# Computed effective electron mass and band gap of crystals that contain nitrogen

Calculations with TASK in VASP were carried out for 6 crystals that contain nitrogen. The table lists the resulting effective electron mass and band gap. The structures were not relaxed in these runs. They had been relaxed earlier with HSE06+D3. Unlike the other columns, the mean atomic mass came directly from the composition.

```
crystal  structure  electron mass (mₑ)  mean atomic mass (u)  band gap (eV)
GaBN2        P-6m2                 0.9                    27          2.431
AsPN2F4         Cm                 1.7                    26          6.064
H7C11N      P2_1/c                 1.8                     8          2.659
H4CSN2      Pmc2_1                 2.6                    10          4.519
H4SeCN2     Pmc2_1                 2.6                    15          3.990
H4CN2O     P-42_1m                 2.8                     8          7.163
```

The effective electron mass was largest for H4CN2O (2.8 mₑ) and smallest for GaBN2 (0.9 mₑ). A higher mean atomic mass mostly went together with a smaller effective electron mass. The trend did not hold for H4CSN2 compared with H7C11N. Although H4CSN2 had the higher mean atomic mass (10 u versus 8 u), its effective electron mass (2.6 mₑ) was larger than that of H7C11N (1.8 mₑ).